This table holds calculated minimum optical phonon frequency, density of states near the Fermi level, density and maximum zone-centre phonon frequency without LO shift for 8 crystals of space group P6_3/mmc. The method was r2SCAN, run in the unnamed plane-wave code.

\begin{tabular}{lrrrr}
\hline
crystal & min. optical phonon at Γ (cm⁻¹) & DOS within 0.2 eV of the Fermi level (states/eV per atom) & density (g/cm³) & max. phonon at Γ, no LO shift (cm⁻¹) \\
\hline
Mn3Ir & -75.47 & 1.0 & 13.0 & 308.50 \\
Ni3Sb & 103.53 & 0.7 & 9.8 & 260.27 \\
MnNiSn & 82.89 & 0.6 & 8.4 & 247.41 \\
TaInS2 & 16.44 & 0.4 & 7.1 & 395.24 \\
Nb2AsC & 113.15 & 0.3 & 7.9 & 599.14 \\
NiMoP2 & 119.70 & 0.3 & 6.7 & 394.11 \\
LiAuGe & -32.61 & 0.3 & 9.2 & 330.76 \\
Pt2Si3 & -26.05 & 0.3 & 9.9 & 347.82 \\
\hline
\end{tabular}

The highest density belongs to Mn3Ir, with 13.0 g/cm³. The lowest density belongs to NiMoP2, with 6.7 g/cm³. Compare the density with the minimum optical phonon frequency. In most cases the crystal whose density is higher has the lower minimum optical phonon frequency. Compare Ni3Sb and TaInS2. Ni3Sb has the higher density, 9.8 g/cm³ against 7.1 g/cm³. But its minimum optical phonon frequency, 103.53 cm⁻¹, is higher than the 16.44 cm⁻¹ of TaInS2. A word on the signs. The table lists imaginary frequencies as negative numbers. Any such value shows that this form of the structure is not stable.